Calculated band gap, ionisation energy and electron affinity of films that contain oxygen

For 12 films that contain oxygen, the table gives the band gap, ionisation energy and electron affinity. The calculations used PBE as implemented in CP2K. Before these calculations, the structures were relaxed with PBEsol.

```
crystal           crystal structure    film  band gap (eV)  ionisation energy (eV)  electron affinity (eV)
Nb2O5(010)                     Pmmn  19.3 Å            1.1                     5.9                   4.827
YNbO4(010)                     C2/c   5.5 Å            4.1                     7.0                   2.958
RbNaLi2O2(100)               Pmn2_1   3.4 Å            1.6                     2.8                   1.220
La2ScAlO6(11-20)                R-3   5.6 Å            3.9                     5.8                   1.926
ZrGeO4(010)                    Cmmm   6.7 Å            1.8                     7.6                   5.799
ZrHfO4(100)                    Pmmn   7.2 Å            3.6                     6.1                   2.430
Mg3ZnO4(110)                 P4/mmm   8.5 Å            2.4                     4.9                   2.448
GeSnO4(010)                    Cmmm   9.8 Å            0.8                     7.3                   6.501
Li2TaNbO6(010)                 Amm2  13.1 Å            3.4                     7.8                   4.363
TiO2(100)                    P2_1/c   9.4 Å            2.3                     7.6                   5.270
BaTa2O6(100)                   Pbam  12.2 Å            2.7                     5.9                   3.156
TaCrO4(110)                  I4_1md   7.0 Å            1.0                     6.4                   5.359
```

There is a tendency for the electron affinity to increase with the ionisation energy. An exception is YNbO4(010). Its ionisation energy is higher than that of Nb2O5(010) (7.0 eV against 5.9 eV), but its electron affinity is smaller: 2.958 eV against 4.827 eV. The largest electron affinity in the table is that of GeSnO4(010), 6.501 eV. The smallest is that of RbNaLi2O2(100), 1.220 eV. The ionisation energy of Nb2O5(010) (5.9 eV) is close to that of La2ScAlO6(11-20) (5.8 eV). The electron affinity, however, is 4.827 eV for Nb2O5(010) and 1.926 eV for La2ScAlO6(11-20).